For 15 crystals that contain nitrogen, the minimum optical phonon frequency and density were calculated with PET-OMAD-S using UPET, and the results are collected in the following table. The column for the mean atomic mass requires no calculation, as its values are determined by the chemical formula alone.

| crystal | min. optical phonon at Γ (cm⁻¹) | mean atomic mass (u) | density (g/cm³) |
|---|---|---|---|
| Hf2Nb2CN3 (P4mm) | 103.1 | 74.6 | 11.1 |
| Os2P2NCl (Pc) | 124.2 | 82.0 | 9.9 |
| LiHgN (half-Heusler) | 157.0 | 73.8 | 9.3 |
| Nb3CN2 (Pmmn) | -115.2 | 53.1 | 8.2 |
| TiNb7N8 (Pmmm) | -272.5 | 50.6 | 8.1 |
| Hf3C3N8 (Imm2) | -150.5 | 48.8 | 8.0 |
| Hf3Ti3N8 (Imm2) | -123.3 | 56.5 | 7.9 |
| Zr4NbN5 (R-3m) | 108.2 | 52.8 | 7.6 |
| Nb3V2CN4 (Immm) | 96.8 | 44.9 | 7.6 |
| TiNb2N3 (P-3m1) | 128.4 | 45.9 | 7.6 |
| Ti4Mo3N7 (C2/m) | 120.4 | 41.2 | 7.2 |
| Ga3In5N8 (P-4) | 92.8 | 56.0 | 6.7 |
| CaSnPN (R3m) | 98.5 | 50.9 | 4.9 |
| Al5GaN6 (P4/mmm) | 154.5 | 24.1 | 4.7 |
| YAl4N5 (Immm) | -215.2 | 26.7 | 4.6 |

- The two ends of the range in minimum optical phonon frequency are marked by LiHgN, with 157.0 cm⁻¹, and by TiNb7N8, with -272.5 cm⁻¹.
- The minimum optical phonon frequency and the mean atomic mass do not appear to be related in any consistent way for these crystals.
- LiHgN and Al5GaN6 have almost the same minimum optical phonon frequency, 157.0 cm⁻¹ and 154.5 cm⁻¹, yet their values of the mean atomic mass differ clearly, at 73.8 u and 24.1 u.

An imaginary phonon frequency is shown in the table as a negative value. Any such value means that this form of the structure is not stable. Whether all of these crystals can be made is not something calculations of this kind can show, and some exist only on paper.